## Results for crystals of three elements, mean nearest-neighbour distance and bulk modulus

For 10 crystals of three elements I computed the mean nearest-neighbour distance and bulk modulus with LDA in GPAW 26.7.0, and the results are collected in the table below.

```
crystal	structure	mean nearest-neighbour distance (Å)	bulk modulus (GPa)
Hg2TeSe	P3m1	2.671	51.1
MnCrGe2	Heusler	2.516	188.5
Sc4Sb3As	Pm-3m	2.826	81.1
Li2InAu	F-43m	2.753	71.2
Mn2AuPd	Heusler	2.666	163.6
ZrSeS	P3m1	2.569	39.8
Al2AuPd	Heusler	2.668	168.0
Hg4SeS3	P3m1	2.536	63.5
Be2BiI	P3m1	2.440	29.4
ZrHfB2	P4/mmm	2.394	185.6
```

Of all the entries, MnCrGe2 shows the highest bulk modulus (188.5 GPa) and Be2BiI the lowest (29.4 GPa). There is no obvious connection between the bulk modulus and the mean nearest-neighbour distance across these crystals. Splitting the table, the 3 crystals that contain selenium come to a mean bulk modulus of 51.5 GPa, and the others to 126.8 GPa.